**Calculated densities of states near the Fermi level of crystals that contain molybdenum**

For 9 crystals that contain molybdenum we have calculated the densities of states near the Fermi level with LAK, using VASP, and the results are collected in the following table. The structures used here are not relaxed with the present method but had been relaxed earlier with PBEsol. One column stands apart: the mean atomic mass is fixed by the formula and is not a result of the calculations.

```json
[
  {"crystal": "ReMoO6 (P4/mmm)", "mean atomic mass (u)": 47.27, "DOS within 0.2 eV of the Fermi level (states/eV per atom)": 0.2},
  {"crystal": "MoP (NiAs type)", "mean atomic mass (u)": 63.46, "DOS within 0.2 eV of the Fermi level (states/eV per atom)": 0.4},
  {"crystal": "CaMoO3 (Cmcm)", "mean atomic mass (u)": 36.80, "DOS within 0.2 eV of the Fermi level (states/eV per atom)": 0.4},
  {"crystal": "TiMoSi4 (Amm2)", "mean atomic mass (u)": 42.69, "DOS within 0.2 eV of the Fermi level (states/eV per atom)": 0.5},
  {"crystal": "TiMoN (Imma)", "mean atomic mass (u)": 52.61, "DOS within 0.2 eV of the Fermi level (states/eV per atom)": 0.6},
  {"crystal": "Fe3Mo3Sn2 (R-3m)", "mean atomic mass (u)": 86.60, "DOS within 0.2 eV of the Fermi level (states/eV per atom)": 0.7},
  {"crystal": "TaCo6Mo (P4/mmm)", "mean atomic mass (u)": 78.81, "DOS within 0.2 eV of the Fermi level (states/eV per atom)": 0.8},
  {"crystal": "Ru3Mo (Imm2)", "mean atomic mass (u)": 99.79, "DOS within 0.2 eV of the Fermi level (states/eV per atom)": 0.8},
  {"crystal": "TiMo (R-3m)", "mean atomic mass (u)": 71.91, "DOS within 0.2 eV of the Fermi level (states/eV per atom)": 1.1}
]
```

The density of states near the Fermi level tends to follow the mean atomic mass. Crystals whose mean atomic mass is higher mostly show a higher density of states near the Fermi level, though not in every case. The tendency does not hold for Fe3Mo3Sn2 and TiMo. Here the crystal with the higher mean atomic mass, Fe3Mo3Sn2 (86.60 u against 71.91 u), has the lower density of states near the Fermi level: 0.7 states/eV per atom against 1.1 states/eV per atom. The highest density of states near the Fermi level in the table belongs to TiMo (1.1 states/eV per atom), the lowest to ReMoO6 (0.2 states/eV per atom).